Calculated substitution energy and gap between filled and empty levels of point defects in crystals that contain zinc

Each row gives the calculated substitution energy and gap between filled and empty levels of one of 6 point defects in crystals that contain zinc (PBEsol, the unnamed code).

```json
[
  {"crystal": "Cu2ZnSnS4", "crystal structure": "I-4", "defect": "Re-doped, cell of 32 atoms", "substitution energy (eV)": 3.06, "gap between filled and empty levels (eV)": 0.000},
  {"crystal": "ZnCdSi2As4", "crystal structure": "I-4", "defect": "Ag-doped, cell of 40 atoms", "substitution energy (eV)": 0.98, "gap between filled and empty levels (eV)": 0.000},
  {"crystal": "CaMgZn4As4", "crystal structure": "P2/m", "defect": "Na-doped, cell of 40 atoms", "substitution energy (eV)": 1.72, "gap between filled and empty levels (eV)": 0.000},
  {"crystal": "La2Zn2SbAsO2", "crystal structure": "P4mm", "defect": "Cd-doped, cell of 32 atoms", "substitution energy (eV)": 0.26, "gap between filled and empty levels (eV)": 0.174},
  {"crystal": "ZnSe", "crystal structure": "wurtzite", "defect": "Si-doped, cell of 36 atoms", "substitution energy (eV)": 2.61, "gap between filled and empty levels (eV)": 0.446},
  {"crystal": "Zn5HgSeS5", "crystal structure": "P3m1", "defect": "Te-doped, cell of 48 atoms", "substitution energy (eV)": 1.17, "gap between filled and empty levels (eV)": 0.950}
]
```

Sorting by substitution energy gives no clear order in gap between filled and empty levels.

Defects are neutral, and the pure elements serve as the source and sink of atoms.